**Maximum shift of a host atom, density of states near the Fermi level and defect formation energy of selected point defects in crystals that contain titanium**

Calculation setup: PBE, code unnamed. The table gives maximum shift of a host atom, density of states near the Fermi level and defect formation energy for 8 point defects in crystals that contain titanium.

```
crystal    crystal structure                                                                   defect  max. shift of a host atom (Å)  DOS within 0.4 eV of the Fermi level (states/eV per atom)  defect formation energy (eV)
TiNi                  P2_1/m    Ni vacancy, −1.5% biaxial strain in the (010) plane, cell of 23 atoms                           0.10                                                       1.06                           1.2
TiVSi2                  Pmmm                                       Ti-on-V antisite, cell of 32 atoms                           0.05                                                       0.69                          -0.4
TiReSi                 P-62m                               Si vacancy (6-fold site), cell of 26 atoms                           0.15                                                       0.59                           4.2
ZrHfTi2W8               P3m1        Zr-on-Ti antisite (next to 1 Hf, 3 Ti and 12 W), cell of 36 atoms                           0.02                                                       0.58                          -0.5
ZrTiSi2               Pmn2_1                                             Ti vacancy, cell of 31 atoms                           0.12                                                       0.45                           3.2
TiSi2                   Fddd  N interstitial, −3% biaxial strain in the (010) plane, cell of 37 atoms                           0.34                                                       0.34                           1.6
TiMo2Si6                C222                                             Ti vacancy, cell of 35 atoms                           0.12                                                       0.30                           3.1
TiCoNiSi6               P3m1                                         H interstitial, cell of 37 atoms                           0.09                                                       0.30                           0.5
```

In most cases, the crystal with the larger maximum shift of a host atom also has the higher defect formation energy. The N interstitial in TiSi2 and the Ti vacancy in ZrTiSi2 do not fit the tendency. The maximum shift of a host atom of the N interstitial in TiSi2 is larger (0.34 Å against 0.12 Å), while its defect formation energy is lower (1.6 eV against 3.2 eV). The largest maximum shift of a host atom in the table belongs to the N interstitial in TiSi2 (0.34 Å), the smallest to the Zr-on-Ti antisite in ZrHfTi2W8 (0.02 Å).

The energies are for neutral defects, and atoms added or removed are exchanged with the pure elements.